## Crystals that contain nitrogen: maximum atomic spin moment and density of states near the Fermi level

For 10 crystals that contain nitrogen, the maximum atomic spin moment and density of states near the Fermi level were calculated with r2SCAN in VASP. The values are given below. The calculations used structures previously relaxed with PBEsol.

| crystal | structure | max. spin moment of an atom (μB) | DOS within 0.2 eV of the Fermi level (states/eV per atom) |
|---|---|---|---|
| Zr2CrN | P6_3/mmc | 2.949 | 0.49 |
| HfCr2N3 | I4/mmm | 2.816 | 0.21 |
| CrMo2N | P6_3/mmc | 2.765 | 0.62 |
| Mg4ReN4 | P-43m | 1.973 | 0.22 |
| Co2NCl | P3m1 | 1.917 | 0.64 |
| Ti4Fe2CN | P-3m1 | 1.893 | 0.53 |
| KVCuN2 | P-4m2 | 1.104 | 0.25 |
| GaCo2NiN | P4/mmm | 1.003 | 0.48 |
| NaTiIN | R3m | 0.859 | 0.23 |
| Hf2Ti2CrN5 | I4mm | 0.393 | 0.47 |

No clear relation between the density of states near the Fermi level and the maximum atomic spin moment is seen in this table. The density of states near the Fermi level of Co2NCl, 0.64 states/eV per atom, is the highest density of states near the Fermi level in the table. At the other end stands HfCr2N3 with 0.21 states/eV per atom.